Computed Young's modulus and bulk modulus of crystals of three elements

This table covers 12 crystals of three elements. Their Young's modulus and bulk modulus were obtained from calculations with PET-OMat-S in UPET.

| crystal | Young's modulus (GPa) | bulk modulus (GPa) |
|---|---|---|
| Hf2Ta3C5 (Immm) | 459 | 277.3 |
| SiGe2C5 (I-42m) | 455 | 221.6 |
| Pd2SiGe (P4mm) | 109 | 133.9 |
| PdPtSi2 (Cc) | 165 | 159.1 |
| TmNiAs (half-Heusler) | 160 | 109.3 |
| NaGeI3 (P2_1/m) | 6 | 4.0 |
| Si2SnC5 (P3m1) | 219 | 165.0 |
| Ni3PdSi8 (Pm-3m) | 75 | 138.2 |
| TaNbC2 (Cm) | 429 | 299.0 |
| CoNi3B2 (Fmm2) | 268 | 256.8 |
| TaIrSn (half-Heusler) | 183 | 187.8 |
| Zn3CdS4 (P-43m) | 76 | 64.3 |

Among the crystals listed, TaNbC2 has the highest bulk modulus, at 299.0 GPa, and NaGeI3 the lowest bulk modulus, at 4.0 GPa. The Young's modulus and the bulk modulus tend to rise together in this table. Take TmNiAs and Ni3PdSi8. The Young's modulus of TmNiAs is higher, 160 GPa against 75 GPa, but its bulk modulus, 109.3 GPa, is lower than that of Ni3PdSi8, 138.2 GPa. The 3 crystals that contain tantalum have a mean bulk modulus of 254.7 GPa. For the others, the mean is 139.1 GPa.